## Point defects in crystals that contain tellurium, defect formation energy and density of states near the Fermi level

For each of 10 point defects in crystals that contain tellurium, the table gives defect formation energy and density of states near the Fermi level. These are LDA results obtained with VASP.

| crystal | crystal structure | defect | defect formation energy (eV) | DOS within 0.4 eV of the Fermi level (states/eV per atom) |
|---|---|---|---|---|
| CdPbTe2 | R-3m | Pb-on-Te antisite, cell of 28 atoms | 1.4 | 0.266 |
| PdTeSe | P3m1 | Pd vacancy, cell of 26 atoms | 1.6 | 0.440 |
| GaAuTe2 | P3m1 | Te vacancy (next to 1 Au and 3 Ga), cell of 35 atoms | 1.4 | 0.304 |
| Li5ScTeN2 | P4/mmm | Sc interstitial, cell of 37 atoms | −0.7 | 0.202 |
| Bi2TeO2 | I4/mmm | Bi vacancy, cell of 24 atoms | 3.2 | 0.327 |
| Cr2Te3 | R-3 | Cr vacancy (7-fold site), cell of 29 atoms | −0.2 | 0.622 |
| ZrSnTe | P4/nmm | Te-on-Zr antisite, cell of 24 atoms | 3.9 | 0.321 |
| PdPTe | Cm | Te-on-Pd antisite, cell of 24 atoms | 1.2 | 0.393 |
| GaInTe2 | R-3m | In vacancy, cell of 27 atoms | 0.4 | 0.359 |
| CoPdTe4 | P2/m | Pd-on-Co antisite, −1.6% biaxial strain in the (001) plane, cell of 24 atoms | −0.2 | 0.433 |

The Te-on-Zr antisite in ZrSnTe has the highest defect formation energy in the table (3.9 eV), the Sc interstitial in Li5ScTeN2 the lowest (−0.7 eV). Sorting by density of states near the Fermi level gives no clear pattern in defect formation energy.